The table below gives calculated density and entropy at 298 K for 9 crystals of space group Pm-3m that contain bromine, obtained with PBEsol as implemented in VASP.

| crystal | density (g/cm³) | entropy at 298 K (J/(K·mol of atoms)) |
|---|---|---|
| Na4BrCl3 | 2.5 | 37.89 |
| K4BrCl3 | 2.2 | 43.48 |
| KNa3Br4 | 3.1 | 46.10 |
| LiAg3Br4 | 6.0 | 49.27 |
| Rb3KBr4 | 3.3 | 52.92 |
| K4I3Br | 3.1 | 53.01 |
| CsRb3Br4 | 3.5 | 55.72 |
| Rb4IBr3 | 3.5 | 56.12 |
| Cs3RbBr4 | 3.7 | 57.90 |

As a rule, though not without exception, a higher entropy at 298 K is accompanied by a higher density in this set. The trend does not hold for CsRb3Br4 and LiAg3Br4. Although CsRb3Br4 has the higher entropy at 298 K of the two (55.72 J/(K·mol of atoms) versus 49.27 J/(K·mol of atoms)), its density of 3.5 g/cm³ is lower than that of LiAg3Br4 (6.0 g/cm³). Of the crystals in the table, 4 contain rubidium. Their mean entropy at 298 K is 55.66 J/(K·mol of atoms), whereas the others average 45.95 J/(K·mol of atoms). Cs3RbBr4 has the highest entropy at 298 K of all entries, at 57.90 J/(K·mol of atoms). At the other end is Na4BrCl3, with 37.89 J/(K·mol of atoms).